For 9 crystals that contain bismuth, the band gap and effective electron mass were calculated with PBEsol+D3(BJ), using GPAW 26.7.0, and are summarised in the table. Relaxation of the structures had been carried out beforehand with r2SCAN+D3(BJ).

| crystal | band gap (eV) | electron mass (mₑ) |
|---|---|---|
| Mg3Bi2S2Cl8 (C2/m) | 1.89 | 0.9 |
| Cd3Bi2S2Cl8 (C2/m) | 2.59 | 0.8 |
| Zn3Bi2S2Cl8 (C2/m) | 2.52 | 0.7 |
| BiBr3 (C2/m) | 2.61 | 0.6 |
| CuBiSCl2 (Cmcm) | 0.42 | 0.4 |
| LiBiSCl2 (Cmcm) | 2.21 | 0.4 |
| AgBiSCl2 (Cmcm) | 0.87 | 0.3 |
| BiTeI (P3m1) | 1.18 | 0.3 |
| Bi3SbTe4S2 (Cm) | 0.35 | 0.1 |

A larger effective electron mass mostly goes with a larger band gap. The tendency does not hold for Mg3Bi2S2Cl8 compared with BiBr3. With effective electron mass values of 0.9 mₑ and 0.6 mₑ, their band gaps are 1.89 eV and 2.61 eV, so the band gap of Mg3Bi2S2Cl8 is smaller. For BiBr3, a band gap of 2.61 eV is obtained, the largest in the table. The smallest, 0.35 eV, is obtained for Bi3SbTe4S2.